Values of volume per atom, minimum optical phonon frequency and maximum zone-centre phonon frequency without LO shift for crystals of space group P4/mmm that contain oxygen

The table below lists the volume per atom, minimum optical phonon frequency and maximum zone-centre phonon frequency without LO shift of 13 crystals of space group P4/mmm that contain oxygen, calculated with PET-OMAD-S in UPET.

```
crystal    volume per atom (Å³)  min. optical phonon at Γ (cm⁻¹)  max. phonon at Γ, no LO shift (cm⁻¹)
WSO6                       11.9                             −710                                818.12
Ba2InPO6                   13.1                             −617                               1032.98
VInPb2O6                   12.9                             −407                                791.55
Ca2VInO6                   12.3                             −399                                869.38
MoTeO6                     14.3                             −375                                831.69
WSeO6                      12.9                             −235                                783.56
SrCaSn2O6                  13.2                             −205                                802.49
Ba2NbInO6                  14.3                             −179                                716.56
BaTi2PbO6                  12.3                             −163                                666.30
Sr2ScTaO6                  13.1                               34                                785.66
LuBi2ClO4                  16.3                               75                                499.52
Ba2GaSbO6                  13.3                              100                                641.90
MgZnO2                      9.5                              194                                504.94
```

Within this set, the minimum optical phonon frequency does not follow the volume per atom in any recognizable way. Values of the volume per atom extend from 16.3 Å³ in the case of LuBi2ClO4 to 9.5 Å³ in the case of MgZnO2. Although the volume per atom of Ba2InPO6 (13.1 Å³) is close to that of SrCaSn2O6 (13.2 Å³), the two crystals differ markedly in minimum optical phonon frequency, with −617 cm⁻¹ and −205 cm⁻¹. In the table of phonon frequencies, a negative value denotes an imaginary frequency, which indicates that the structure is not stable in this form.